## Mean nearest-neighbour distances in crystals that contain gallium

Using VASP 6.6.1 and PBEsol, I worked out the mean nearest-neighbour distances of 9 crystals that contain gallium. The results are gathered in the table. The mean atomic mass is not a result of the calculations. I read it off the formula.

```
crystal       structure  mean nearest-neighbour distance (Å)  mean atomic mass (u)
AlGa6InAs2P6         P1                               2.3752                  56.0
GaInP2               Cm                               2.3993                  61.6
AlGa2SbN2          P3m1                               2.0646                  52.7
AlGa2Au3O6         C2/m                               1.9768                  71.1
Ga3AlN4             R3m                               1.9243                  36.5
GaHgSe2Br          P2/m                               2.6199                 101.6
GaIn2N3           P-3m1                               2.2344                  56.9
Al2Ga4Sb3As3         Cm                               2.5080                  76.9
AlGa2In2Sb5          P1                               2.6858                 100.5
```

Of all the crystals in the table, AlGa2In2Sb5 has the largest mean nearest-neighbour distance, 2.6858 Å. The smallest mean nearest-neighbour distance, 1.9243 Å, belongs to Ga3AlN4. I see a general tendency for the mean atomic mass to be higher when the mean nearest-neighbour distance is larger. It is a tendency, not a law. The rule does not hold for AlGa6InAs2P6 compared with AlGa2Au3O6. Its mean nearest-neighbour distance is larger (2.3752 Å versus 1.9768 Å), but its mean atomic mass is lower (56.0 u versus 71.1 u).

Keep in mind that calculations of this sort leave open whether all of these crystals can be made, and some exist only on paper.